### Point defects in crystals that contain oxygen: defect formation energy, outward shift of the neighbours and maximum shift of a host atom

Below are defect formation energy, outward shift of the neighbours and maximum shift of a host atom of 10 point defects in crystals that contain oxygen. All values were calculated with MACE-MPA-0+D3(BJ) using MACE 0.3.16.

\begin{tabular}{lrrrrr}
\hline
crystal & crystal structure & defect & defect formation energy (eV) & mean outward shift of neighbours (Å) & max. shift of a host atom (Å) \\
\hline
MgZn2O3 & Cmc2\_1 & Zn-on-Mg antisite, cell of 24 atoms & 2.575 & 0.0 & 0.027 \\
Zr3HfO8 & Pmm2 & Hf-on-Zr antisite (site 1 of 2), cell of 24 atoms & -0.622 & 0.0 & 0.032 \\
AlInCu2O4 & P-3m1 & Cu vacancy, cell of 31 atoms & 0.991 & 0.0 & 0.060 \\
Na2TaNbO6 & R3 & Na vacancy (site 2 of 2), cell of 39 atoms & 3.845 & 0.1 & 0.071 \\
Mg2AlGa3O8 & Cm & Mg-on-Ga antisite (4-fold site), cell of 28 atoms & -0.619 & 0.1 & 0.111 \\
Sb2Te2O & C2/m & Sb-on-Te antisite (site 2 of 2), cell of 30 atoms & 0.788 & -0.1 & 0.128 \\
ZrHf3O8 & P1 & O vacancy (site 1 of 8), cell of 35 atoms & 5.683 & 0.1 & 0.211 \\
Zr3GeO8 & I-42m & Zr vacancy (8-fold site), cell of 23 atoms & 16.246 & 0.2 & 0.277 \\
Zn3CdO4 & P3m1 & O vacancy (site 4 of 4), cell of 31 atoms & 4.466 & -0.1 & 0.360 \\
TiO2 & P4\_2/mnm & Ti vacancy, cell of 23 atoms & 5.247 & 0.2 & 0.490 \\
\hline
\end{tabular}

The maximum shift of a host atom is largest for the Ti vacancy in TiO2 at 0.490 Å and smallest for the Zn-on-Mg antisite in MgZn2O3 at 0.027 Å. Crystals with a higher defect formation energy mostly have a larger maximum shift of a host atom as well. Counterexample: the Zn-on-Mg antisite in MgZn2O3, defect formation energy 2.575 eV, maximum shift of a host atom 0.027 Å, against the Mg-on-Ga antisite in Mg2AlGa3O8, defect formation energy -0.619 eV, maximum shift of a host atom 0.111 Å. The defect formation energy is higher for the Zn-on-Mg antisite in MgZn2O3, the maximum shift of a host atom smaller. The defects carry no charge. Each energy assumes atoms are exchanged with the pure elements.